# Maximum gap near the Fermi level, change in volume per atom, distance to the site's neighbours and substitution energy of selected point defects in crystals that contain strontium

Below are 6 point defects in crystals that contain strontium with their maximum gap near the Fermi level, change in volume per atom, distance to the site's neighbours and substitution energy. The values come from PBE calculations in VASP 6.6.1.

```json
[
  {"crystal": "SrTi2PbO6", "crystal structure": "P4mm", "defect": "Na-doped, cell of 40 atoms", "max. gap near the Fermi level (eV)": 1.77, "change in volume (%)": 7.30, "mean distance to neighbours (Å)": 2.8924, "substitution energy (eV)": 4.15},
  {"crystal": "Sr2NCl", "crystal structure": "R-3m", "defect": "S-doped, cell of 28 atoms", "max. gap near the Fermi level (eV)": 1.83, "change in volume (%)": 2.52, "mean distance to neighbours (Å)": 2.8895, "substitution energy (eV)": -1.52},
  {"crystal": "SrLi4S2Br2", "crystal structure": "P4/mmm", "defect": "Hg-doped, cell of 36 atoms", "max. gap near the Fermi level (eV)": 1.27, "change in volume (%)": 2.00, "mean distance to neighbours (Å)": 2.7062, "substitution energy (eV)": 2.76},
  {"crystal": "SrTiO3", "crystal structure": "cubic perovskite", "defect": "Y-doped, cell of 40 atoms", "max. gap near the Fermi level (eV)": 2.01, "change in volume (%)": -0.61, "mean distance to neighbours (Å)": 2.7012, "substitution energy (eV)": -0.13},
  {"crystal": "SrHfCO", "crystal structure": "R3m", "defect": "P-doped, cell of 28 atoms", "max. gap near the Fermi level (eV)": 0.70, "change in volume (%)": 3.79, "mean distance to neighbours (Å)": 2.6668, "substitution energy (eV)": 4.97},
  {"crystal": "SrSnO3", "crystal structure": "cubic perovskite", "defect": "Ni-doped, cell of 40 atoms", "max. gap near the Fermi level (eV)": 0.75, "change in volume (%)": -2.47, "mean distance to neighbours (Å)": 1.9506, "substitution energy (eV)": 3.80}
]
```

The extremes of substitution energy are P-doped SrHfCO with 4.97 eV and S-doped Sr2NCl with -1.52 eV. On the whole, the substitution energy is lower where the maximum gap near the Fermi level is larger. Compare Na-doped SrTi2PbO6 with Hg-doped SrLi4S2Br2: the maximum gap near the Fermi level is 1.77 eV and 1.27 eV respectively, so Na-doped SrTi2PbO6 has the larger maximum gap near the Fermi level, yet its substitution energy is higher (4.15 eV against 2.76 eV).

The defects are neutral, and their energies are for atoms exchanged with the pure elements.